Below are longitudinal speed of sound and maximum zone-centre phonon frequency without LO shift for 10 crystals that contain indium. Every value is a calculated result. The calculations used LDA and were run in GPAW.

| crystal | longitudinal speed of sound (km/s) | max. phonon at Γ, no LO shift (cm⁻¹) |
|---|---|---|
| InB3P4 (I-42m) | 8.1 | 737.6 |
| Y2InN3 (P-3m1) | 6.8 | 574.6 |
| AlInCu2O4 (C2/m) | 6.4 | 742.2 |
| InAsO4 (I4_1/a) | 6.2 | 799.4 |
| InN (zinc blende) | 5.6 | 466.3 |
| GaInAs2 (P3m1) | 4.4 | 254.7 |
| In3As2P (C2) | 4.3 | 323.6 |
| InAlSb2 (P-4m2) | 4.1 | 314.0 |
| GaIn2SbAs2 (I-4m2) | 4.1 | 239.1 |
| In3SbAs2 (I-4m2) | 3.9 | 210.9 |

Sorting by longitudinal speed of sound gives a rough picture of the maximum zone-centre phonon frequency without LO shift. Crystals with a higher longitudinal speed of sound mostly also have a higher maximum zone-centre phonon frequency without LO shift. The tendency does not hold for every pair. For InB3P4, the longitudinal speed of sound is higher than for InAsO4 (8.1 km/s and 6.2 km/s), but the maximum zone-centre phonon frequency without LO shift is lower (737.6 cm⁻¹ and 799.4 cm⁻¹). The highest longitudinal speed of sound in the table is that of InB3P4, 8.1 km/s. The lowest is that of In3SbAs2, 3.9 km/s. The 3 crystals that contain antimony have a mean longitudinal speed of sound of 4.0 km/s. The other crystals have a mean longitudinal speed of sound of 6.0 km/s.